# Table of electronic permittivity and minimum direct gap for crystals of three elements

Below are calculated values of electronic permittivity and minimum direct gap for 6 crystals of three elements. The calculations used PBE+D2 in Quantum ESPRESSO. The geometries used here come from an earlier relaxation with PBE.

| crystal | structure | electronic relative permittivity | minimum direct gap (eV) |
|---|---|---|---|
| LiIO3 | P6_3 | 3.625 | 3.8 |
| KNbO3 | R3m | 5.119 | 3.4 |
| KNbO3 | Amm2 | 5.125 | 3.1 |
| NaNbO3 | R3m | 5.131 | 3.4 |
| ScGaN2 | R-3m | 9.043 | 2.7 |
| ScInN2 | R-3m | 9.231 | 2.3 |

A higher electronic permittivity usually goes with a smaller minimum direct gap here. This is a tendency, not a strict rule. NaNbO3 and KNbO3 (Amm2) do not fit the tendency. The electronic permittivity is 5.131 for NaNbO3 and 5.125 for KNbO3 (Amm2). The minimum direct gap is 3.4 eV for NaNbO3 and 3.1 eV for KNbO3 (Amm2), so the minimum direct gap of NaNbO3 is larger. The minimum direct gap is largest for LiIO3, with 3.8 eV. It is smallest for ScInN2, with 2.3 eV.